# Results for the formation energy and mean nearest-neighbour distance of crystals of space group Pmmm

Using VASP 6.6.1 and PBEsol, we determined the formation energy and mean nearest-neighbour distance of 14 crystals of space group Pmmm. The table summarizes these results. The column for mean atomic mass followed from the composition alone and did not depend on the calculations.

```
crystal     formation energy (eV/atom)  mean atomic mass (u)  mean nearest-neighbour distance (Å)
Pb8Te7S                        -0.3780                 161.4                                3.143
Ta2AlAg                         0.0227                 124.2                                2.728
CaLaSn5Pb                      -0.5361                 122.5                                3.318
InCuAgPt                       -0.1693                 120.3                                2.770
ZrTa2NbSi4                     -0.3943                  82.3                                2.602
TiTaSi2                        -0.4633                  71.2                                2.582
LiYAuP2                        -0.8057                  71.0                                2.527
Fe2CoNi4Pd                     -0.0383                  64.0                                2.460
CaCuTeO                        -0.7171                  61.8                                2.354
Ti2TaVSi4                      -0.4709                  55.0                                2.537
Hf2SiSnO8                      -2.7957                  52.6                                1.957
Ti4Si3Ge                       -0.5907                  43.5                                2.601
HfTi2MoO8                      -2.8883                  41.5                                1.985
V3RuO8                         -2.1342                  31.8                                1.892
```

The calculations placed Ta2AlAg at the top of the range in formation energy, with 0.0227 eV/atom, and HfTi2MoO8 at the bottom, with -2.8883 eV/atom. The formation energy tended to rise with the mean atomic mass. Against this tendency, the mean atomic mass of CaLaSn5Pb (122.5 u) exceeded that of Fe2CoNi4Pd (64.0 u), while the formation energy of CaLaSn5Pb, at -0.5361 eV/atom, was lower than that of Fe2CoNi4Pd, at -0.0383 eV/atom. For the 4 crystals that contain oxygen, the mean formation energy came to -2.1338 eV/atom. For the remaining crystals it came to -0.3824 eV/atom.